### Computed effective hole mass and minimum direct gap for crystals that contain boron

The table that follows reports the effective hole mass and minimum direct gap of 6 crystals that contain boron, each calculated with LDA in GPAW. The calculations start from structures that had already been relaxed with rev-vdW-DF2.

| crystal | structure | hole mass (mₑ) | minimum direct gap (eV) |
|---|---|---|---|
| Al2B2AsN3 | Pmm2 | 0.65 | 1.345 |
| Al2B2PN3 | Pmm2 | 0.69 | 1.543 |
| AlGaB2N4 | P-6m2 | 0.53 | 1.971 |
| AlB5N6 | Cm | 0.97 | 2.776 |
| B5SbN6 | Cm | 1.26 | 3.198 |
| BN | Fmm2 | 0.91 | 4.368 |

- In general, the minimum direct gap is larger where the effective hole mass is larger, although the trend is not strict.
- An exception is Al2B2AsN3: its effective hole mass is larger than that of AlGaB2N4 (0.65 mₑ against 0.53 mₑ), yet its minimum direct gap is smaller (1.345 eV against 1.971 eV).
- Of all the entries, B5SbN6 reaches the largest effective hole mass, 1.26 mₑ, whereas AlGaB2N4 shows the smallest, 0.53 mₑ.